The table below gives the elastic constant C33, shear modulus and density of states near the Fermi level of 12 crystals that contain niobium, calculated with PBEsol in Quantum ESPRESSO 7.5.

| crystal | structure | C33 (GPa) | shear modulus (GPa) | DOS within 0.2 eV of the Fermi level (states/eV per atom) |
|---|---|---|---|---|
| HfNbN2 | P4/mmm | 671 | 162.49 | 0.42 |
| NbZn | P4/mmm | 210 | 70.54 | 0.47 |
| NbGaCo2 | P4/mmm | 311 | 92.13 | 0.70 |
| Hf2NbCN2 | I4mm | 620 | 179.03 | 0.29 |
| Zr2NbSi2 | P4/mbm | 242 | 111.52 | 0.41 |
| NbC | NiAs type | 566 | 147.92 | 0.47 |
| TiNb2Ru3 | P4/mmm | 325 | 76.99 | 0.95 |
| HfNbC | R3m | 309 | 52.31 | 0.64 |
| NbPd3 | I4/mmm | 330 | 95.99 | 0.46 |
| Nb7Mo | I4/mmm | 280 | 26.41 | 1.27 |
| NbW3 | P4/mmm | 492 | 130.50 | 0.38 |
| NbMo3 | P4/mmm | 463 | 112.24 | 0.50 |

The highest elastic constant C33 belongs to HfNbN2 (671 GPa), and the lowest elastic constant C33 to NbZn (210 GPa). There is a general tendency for the elastic constant C33 to be higher where the shear modulus is higher. This does not hold for Zr2NbSi2 and TiNb2Ru3. The shear modulus of Zr2NbSi2 is higher, at 111.52 GPa against 76.99 GPa, but its elastic constant C33 is lower, at 242 GPa against 325 GPa.